Here we look at 14 crystals of space group Cm. Their band gap, mean nearest-neighbour distance and effective electron mass were calculated with r2SCAN, using VASP, and are collected in the table. Unlike the other columns, the mean atomic mass comes straight from the formula and not from the calculations.

| crystal | mean atomic mass (u) | band gap (eV) | mean nearest-neighbour distance (Å) | electron mass (mₑ) |
|---|---|---|---|---|
| Ta2O5 | 63.13 | 3.54 | 1.94 | 2.311 |
| NbVMoO8 | 33.44 | 1.30 | 1.78 | 1.211 |
| MgZrS3 | 42.34 | 0.74 | 2.48 | 0.639 |
| Ba4Y2ScAlSe10 | 88.27 | 1.94 | 2.77 | 0.500 |
| HfGa4Si2GeO14 | 36.83 | 3.59 | 1.74 | 0.382 |
| BaSrAs2O6 | 47.08 | 1.62 | 1.93 | 0.373 |
| AlGa2BAs4 | 59.62 | 0.80 | 2.27 | 0.278 |
| KTlAg6Se4 | 100.55 | 0.67 | 2.75 | 0.274 |
| Zn3CdHg2S6 | 75.17 | 1.11 | 2.39 | 0.131 |
| AlIn5P6 | 65.58 | 1.39 | 2.49 | 0.104 |
| Cd6Te3Se2S | 103.94 | 0.94 | 2.67 | 0.099 |
| Cd3HgSe2S2 | 94.99 | 0.76 | 2.59 | 0.085 |
| AlIn5As3P3 | 76.56 | 0.76 | 2.53 | 0.063 |
| AlIn4SbAs4 | 90.77 | 0.38 | 2.59 | 0.030 |

If we order the crystals by effective electron mass, the mean atomic mass mostly falls along the list. A case that runs against it is Ta2O5, whose effective electron mass of 2.311 mₑ exceeds the 0.382 mₑ of HfGa4Si2GeO14, while its mean atomic mass of 63.13 u is higher than the value for HfGa4Si2GeO14, 36.83 u. Comparing KTlAg6Se4 with AlIn5As3P3 gives a further exception. With an effective electron mass of 0.274 mₑ, KTlAg6Se4 lies above AlIn5As3P3 at 0.063 mₑ, so KTlAg6Se4 has the larger effective electron mass. Even so, its mean atomic mass of 100.55 u is higher than the 76.56 u found for AlIn5As3P3. An almost equal effective electron mass does not guarantee a similar mean atomic mass. AlGa2BAs4 and KTlAg6Se4 have effective electron masses of 0.278 mₑ and 0.274 mₑ, yet mean atomic masses of 59.62 u and 100.55 u. The largest effective electron mass in the table is that of Ta2O5, at 2.311 mₑ. At the other end stands AlIn4SbAs4, with 0.030 mₑ.